**Table of band gaps for a set of crystals of space group P-4m2**

Using VASP 6.6.1 with LAK, we computed the band gaps for a set of 8 crystals of space group P-4m2, listed in the table that follows. All calculations start from structures relaxed earlier with PBEsol. The mean atomic mass in the table is not a calculated result but follows directly from each formula.

| crystal | mean atomic mass (u) | band gap (eV) |
|---|---|---|
| Zr2HfTaO8 | 55.8 | 0.00 |
| Al2AsN | 35.7 | 0.00 |
| Zr2TaNbO8 | 48.7 | 0.00 |
| Zr2NbGeO8 | 39.7 | 0.00 |
| InBAs2 | 68.9 | 0.35 |
| ZnCdO2 | 52.4 | 0.56 |
| CdSnSe2 | 97.3 | 0.61 |
| ZrHf3O8 | 62.9 | 5.07 |

The band gap and the mean atomic mass follow each other fairly well. A larger band gap usually means a higher mean atomic mass. Compare ZnCdO2 with Zr2HfTaO8: the band gap is larger for ZnCdO2 (0.56 eV against 0.00 eV), while the mean atomic mass is lower (52.4 u against 55.8 u).